### Mean nearest-neighbour distance and density of states near the Fermi level in a set of crystals that contain titanium

The mean nearest-neighbour distance and density of states near the Fermi level shown here for 8 crystals that contain titanium were obtained by calculation, with r2SCAN+rVV10 as the method and the unnamed code as the program.

```
crystal       structure  mean nearest-neighbour distance (Å)  DOS within 0.2 eV of the Fermi level (states/eV per atom)
Sr2Ti2As2OF2     I4/mmm                                2.362                                                       0.37
Sr2Ti2P2OF2      I4/mmm                                2.337                                                       0.38
TiNbS4            P-6m2                                2.457                                                       0.47
Ti3AlC            Pm-3m                                2.252                                                       0.56
TiCu             P4/nmm                                2.571                                                       0.58
TiSe          NiAs type                                2.591                                                       0.61
TiCo             P4/nmm                                2.536                                                       0.63
Ti3Cu2Mo         P4/mmm                                2.651                                                       1.13
```

The density of states near the Fermi level and the mean nearest-neighbour distance tend to move together. A higher density of states near the Fermi level usually comes with a larger mean nearest-neighbour distance, but not in every case. One exception is Ti3AlC compared with Sr2Ti2As2OF2. Although the density of states near the Fermi level of Ti3AlC is higher, at 0.56 states/eV per atom against 0.37 states/eV per atom, its mean nearest-neighbour distance of 2.252 Å is smaller than the 2.362 Å of Sr2Ti2As2OF2. Of all the crystals listed, Ti3Cu2Mo has the highest density of states near the Fermi level (1.13 states/eV per atom) and Sr2Ti2As2OF2 the lowest (0.37 states/eV per atom).